For this part of the work we calculated the band gaps of 6 crystals of space group P6_3mc, using PW91 as implemented in GPAW 26.7.0, and the results are collected in the table below. All calculations start from structures that had previously been relaxed with PBE. No calculation stands behind the mean atomic mass, which we obtained from the formula of each crystal.

```
crystal   mean atomic mass (u)  band gap (eV)
CdZnS2                   60.48            1.3
HfC                      95.25            0.8
SnC                      65.36            0.7
Cd4Te3Se                113.93            0.5
TaC                      96.48            0.0
ZrC                      51.62            0.0
```

HfC and TaC have almost the same mean atomic mass (95.25 u and 96.48 u), yet their band gap differs clearly, at 0.8 eV and 0.0 eV. The mean atomic mass and the band gap do not appear to be connected in any clear way for these crystals. Band gaps calculated with PW91 are usually smaller than measured ones.